# The electron affinity and minimum direct gap of films that contain antimony

For 11 films that contain antimony we tabulate the electron affinity and minimum direct gap. These are computed results, obtained with HSE06@PBE using GPAW. Before these calculations, the structures were relaxed using r2SCAN, which is not the method used for the values here.

```
crystal,crystal structure,film,electron affinity (eV),minimum direct gap (eV)
AlIn2Sb3(100),I-4m2,6.9 Å,4.3,1.152
Ga6SbAs5(10-10),P31m,6.1 Å,4.2,1.742
PbSbAsO6(11-20),P312,10.4 Å,4.1,4.039
ZnSb(001),Pbca,12.1 Å,4.1,1.095
NaSbO3(11-20),R-3,5.3 Å,4.0,4.061
Ga6Sb2AsP3(100),C2,18.4 Å,3.9,1.311
Al5GaSb6(010),Cm,19.8 Å,3.8,1.582
Al2GaSbAs2(100),I-4m2,8.4 Å,3.8,1.691
AlInSbP(11-20),R3m,8.6 Å,3.7,1.725
CsSbF6(11-20),R-3,7.6 Å,3.4,8.036
Li9Bi2Sb(001),Immm,14.0 Å,2.8,1.329
```

In this table there is no clear relation between the electron affinity and the minimum direct gap. For the electron affinity, the extremes are AlIn2Sb3(100) (4.3 eV) and Li9Bi2Sb(001) (2.8 eV), the former being the largest and the latter the smallest.